**Table of distance to the site's neighbours, substitution energy and maximum atomic spin moment for manganese-doped crystals**

Here I collect 20 manganese-doped crystals and give their distance to the site's neighbours, substitution energy and maximum atomic spin moment, each calculated with PBEsol using the unnamed plane-wave code.

| crystal | crystal structure | defect | mean distance to neighbours (Å) | substitution energy (eV) | max. spin moment of an atom (μB) |
|---|---|---|---|---|---|
| Li4Co3OF8 | Cm | Mn-doped, cell of 48 atoms | 2.028 | -1.479 | 3.171 |
| ScFeBi2O6 | R3 | Mn-doped, cell of 40 atoms | 2.030 | -0.962 | 3.679 |
| NiCuS2 | P3m1 | Mn-doped, cell of 36 atoms | 2.269 | -0.233 | 2.818 |
| Fe3C | Pnma | Mn-doped, cell of 32 atoms | 1.958 | -0.063 | 1.740 |
| NbNiSi | half-Heusler | Mn-doped, cell of 24 atoms | 2.440 | -0.029 | 3.584 |
| W | Pm-3n | Mn-doped, cell of 32 atoms | 2.767 | 0.182 | 1.147 |
| GaFe3 | P6_3/mmc | Mn-doped, cell of 24 atoms | 2.527 | 0.231 | 2.133 |
| MgZnO2 | Cm | Mn-doped, cell of 24 atoms | 2.025 | 0.566 | 3.819 |
| CuAsS | Pnma | Mn-doped, cell of 24 atoms | 2.326 | 0.585 | 3.465 |
| PdPtTe4 | P2/m | Mn-doped, cell of 24 atoms | 2.635 | 0.873 | 2.724 |
| CaYMg4 | F-43m | Mn-doped, cell of 24 atoms | 2.933 | 1.193 | 3.807 |
| Ti3Al8W | Amm2 | Mn-doped, cell of 36 atoms | 2.766 | 1.280 | 2.650 |
| Mg2Pt | I4/mcm | Mn-doped, cell of 24 atoms | 2.650 | 1.328 | 3.964 |
| V2ZnO4 | I4_1/amd | Mn-doped, cell of 28 atoms | 2.032 | 1.755 | 3.468 |
| VWN2 | Imm2 | Mn-doped, cell of 32 atoms | 2.172 | 1.761 | 2.766 |
| Ge | P4_32_12 | Mn-doped, cell of 48 atoms | 2.445 | 1.874 | 3.148 |
| TiS | WC type | Mn-doped, cell of 36 atoms | 2.462 | 2.540 | 2.905 |
| TiNbCN | R3m | Mn-doped, cell of 28 atoms | 2.149 | 3.371 | 0.798 |
| ScBiSb2Se6 | – | Mn-doped, sheet, cell of 40 atoms | 2.607 | 3.734 | 3.516 |
| ZrO2 | P2_1/c | Mn-doped, cell of 24 atoms | 2.089 | 6.427 | 2.504 |

If I sort the crystals by distance to the site's neighbours, the substitution energies show no clear pattern along the list. Of all the crystals here, Mn-doped ZrO2 has the highest substitution energy (6.427 eV), while Mn-doped Li4Co3OF8 has the lowest (-1.479 eV). The 3 crystals that contain iron have a mean substitution energy of -0.265 eV, the others one of 1.513 eV.

Each defect is neutral, and its energy is taken relative to the pure elements with which atoms are exchanged.